Maximum zone-centre phonon frequency without LO shift, minimum optical phonon frequency and phonon-limited resistivity at 300 K: values for crystals of space group P4/nmm

This table collects calculated maximum zone-centre phonon frequency without LO shift, minimum optical phonon frequency and phonon-limited resistivity at 300 K for 7 crystals of space group P4/nmm. All values come from r2SCAN calculations carried out in the unnamed plane-wave code.

```json
[
  {"crystal": "TiTaN", "max. phonon at Γ, no LO shift (cm⁻¹)": 526, "min. optical phonon at Γ (cm⁻¹)": 106, "resistivity from phonons at 300 K (μΩ cm)": 33.05},
  {"crystal": "TiCu", "max. phonon at Γ, no LO shift (cm⁻¹)": 313, "min. optical phonon at Γ (cm⁻¹)": 180, "resistivity from phonons at 300 K (μΩ cm)": 18.75},
  {"crystal": "ZrAg", "max. phonon at Γ, no LO shift (cm⁻¹)": 212, "min. optical phonon at Γ (cm⁻¹)": 125, "resistivity from phonons at 300 K (μΩ cm)": 16.21},
  {"crystal": "PtRh", "max. phonon at Γ, no LO shift (cm⁻¹)": 233, "min. optical phonon at Γ (cm⁻¹)": 84, "resistivity from phonons at 300 K (μΩ cm)": 8.40},
  {"crystal": "PtRu", "max. phonon at Γ, no LO shift (cm⁻¹)": 242, "min. optical phonon at Γ (cm⁻¹)": 90, "resistivity from phonons at 300 K (μΩ cm)": 9.25},
  {"crystal": "TaNbN", "max. phonon at Γ, no LO shift (cm⁻¹)": 570, "min. optical phonon at Γ (cm⁻¹)": 99, "resistivity from phonons at 300 K (μΩ cm)": 23.73},
  {"crystal": "ZrVN", "max. phonon at Γ, no LO shift (cm⁻¹)": 502, "min. optical phonon at Γ (cm⁻¹)": 174, "resistivity from phonons at 300 K (μΩ cm)": 13.58}
]
```

Of the crystals listed, TiTaN has the highest phonon-limited resistivity at 300 K, at 33.05 μΩ cm, and PtRh the lowest, at 8.40 μΩ cm. As a rule, though not without exceptions, the crystals whose phonon-limited resistivity at 300 K is higher also have the higher maximum zone-centre phonon frequency without LO shift. Compared with PtRu, ZrAg has the higher phonon-limited resistivity at 300 K (16.21 μΩ cm against 9.25 μΩ cm) and yet the lower maximum zone-centre phonon frequency without LO shift (212 cm⁻¹ against 242 cm⁻¹). Among the entries, 3 crystals contain nitrogen. Their mean phonon-limited resistivity at 300 K is 23.45 μΩ cm, while that of the others is 13.15 μΩ cm.